All values in the table below are results of calculations with PBEsol in GPAW 26.7.0. They give the ionisation energy and band gap of 8 sheets that contain tin. The structures used here are those obtained earlier by relaxation with PBE.

| crystal | ionisation energy (eV) | band gap (eV) |
|---|---|---|
| GeSn2Sb6Te12 | 4.816 | 0.647 |
| SnBi2Te4 | 5.192 | 0.676 |
| PtSnSe3S | 5.514 | 0.856 |
| SnSe2 | 5.930 | 0.781 |
| HfSnS4 | 6.600 | 0.267 |
| SnS2 | 6.823 | 1.500 |
| CdSnCl4 | 6.857 | 2.953 |
| CdSn2PbCl8 | 6.875 | 2.665 |

With respect to the ionisation energy, the extremes are CdSn2PbCl8 at 6.875 eV and GeSn2Sb6Te12 at 4.816 eV. A larger band gap goes, as a rule, with a higher ionisation energy. An exception is SnBi2Te4 compared with HfSnS4. Although SnBi2Te4 has the larger band gap, 0.676 eV against 0.267 eV, its ionisation energy of 5.192 eV is lower than the 6.600 eV of HfSnS4.